Computed ionisation energy, electron affinity and band gap of selected films with (001) faces

The calculations used PBEsol+D3(BJ) as implemented in GPAW. They were carried out for 10 films with (001) faces. The table gives the resulting ionisation energy, electron affinity and band gap. Structures were not relaxed in this step. They had been relaxed beforehand with r2SCAN.

```
crystal        crystal structure    film  ionisation energy (eV)  electron affinity (eV)  band gap (eV)
Cs3HF2(001)                 Immm   6.4 Å                   3.589                    0.80            2.8
Na2Be2O3(001)             P2_1/c  12.3 Å                   4.653                    1.55            3.1
LiH(001)               rock salt  16.1 Å                   3.871                    1.66            2.2
CsBaI3(001)                 Pnma  10.1 Å                   5.548                    1.86            3.7
NaMgF3(001)                 Pnma   8.0 Å                   7.980                    2.10            5.9
CaI2(001)                   Pnnm  11.4 Å                   5.800                    2.36            3.4
MgZnO2(001)             I4_1/amd  10.6 Å                   4.509                    3.10            1.4
Al2O3(001)                  C2/m  10.9 Å                   6.595                    3.70            2.9
AlGaInN3(001)               P2_1   9.8 Å                   6.115                    4.49            1.6
NaIO4(001)                I4_1/a  11.7 Å                   8.180                    5.76            2.4
```

No crystal in the table exceeds the electron affinity of NaIO4(001), which is 5.76 eV. None falls below that of Cs3HF2(001), which is 0.80 eV. Where the electron affinity is larger, the ionisation energy is mostly higher too. MgZnO2(001) does not fit this pattern when set beside CsBaI3(001). Its electron affinity is larger, 3.10 eV against 1.86 eV. Its ionisation energy is lower, 4.509 eV against 5.548 eV. A further counterexample is AlGaInN3(001) compared with NaMgF3(001). The electron affinity of AlGaInN3(001) is 4.49 eV. The electron affinity of NaMgF3(001) is 2.10 eV. Even so, the ionisation energy of AlGaInN3(001) is lower: 6.115 eV for AlGaInN3(001) against 7.980 eV for NaMgF3(001). Split the table into the 4 crystals that contain oxygen and the others. The mean electron affinity is 3.53 eV in the first group. It is 2.21 eV in the second.